# Table of volume per atom and density for crystals of space group P-3m1

This table holds calculated volume per atom and density for 9 crystals of space group P-3m1. The calculations used PBE and were run in VASP. The mean atomic mass in the table is not a result of the calculations. It follows from the formula of each crystal.

```
crystal,volume per atom (Å³),density (g/cm³),mean atomic mass (u)
Ag2Sb3,25.7,7.50,116.2
Rh2C3,10.1,7.99,48.4
Zn2SnN3,11.2,7.20,48.6
Ge3P2,19.4,4.78,56.0
GeSn5,26.7,6.90,111.0
PbTeS4,27.2,4.71,77.2
GaSb2,26.4,6.56,104.4
InAgF2,18.4,5.88,65.2
Ba3Si2,39.1,3.98,93.6
```

The mean atomic mass and the volume per atom tend to move together in this set: crystals with a higher mean atomic mass usually have a larger volume per atom. An exception to this is Ag2Sb3. Its mean atomic mass (116.2 u) is higher than that of PbTeS4 (77.2 u), yet its volume per atom (25.7 Å³) is smaller than the 27.2 Å³ of PbTeS4. The volume per atom is largest for Ba3Si2 (39.1 Å³) and smallest for Rh2C3 (10.1 Å³).